We calculated the density, band gap and formation energy of 9 crystals of space group R32 with PBE, running the calculations in the unnamed plane-wave code. The table gathers the results.

```
crystal     density (g/cm³)  band gap (eV)  formation energy (eV/atom)
KBe2BO3F2               2.3          6.011                      -2.834
CsBe2BO3F2              3.2          5.918                      -2.832
RbBe2BO3F2              2.8          5.911                      -2.834
NaBe2BO3F2              2.3          5.599                      -2.763
SrTi2SnO6               5.4          1.317                      -2.666
Sr3CaSi8                3.2          0.000                      -0.355
Zr3W3Bi2               12.8          0.000                       0.284
TiAl2BiO6               6.5          0.000                      -2.283
SrGeS3                  3.5          0.000                      -0.754
```

Sort the rows by formation energy and the band gap mostly drops as you go, so a higher formation energy usually means a smaller band gap. Not every pair follows this rule. CsBe2BO3F2 has a higher formation energy than RbBe2BO3F2 (-2.832 eV/atom against -2.834 eV/atom), yet its band gap is larger: 5.918 eV against 5.911 eV. In NaBe2BO3F2 5.599 eV, KBe2BO3F2 6.011 eV, RbBe2BO3F2 5.911 eV, CsBe2BO3F2 5.918 eV, a single element moves down its group at each step, yet the band gap goes up at some steps and down at others. If we take only the crystals that contain beryllium, there are 4 of them, and their mean band gap is 5.860 eV. The remaining ones come to 0.263 eV.

As a rule, volumes from PBE come out slightly larger than measured values, so the densities come out slightly too low.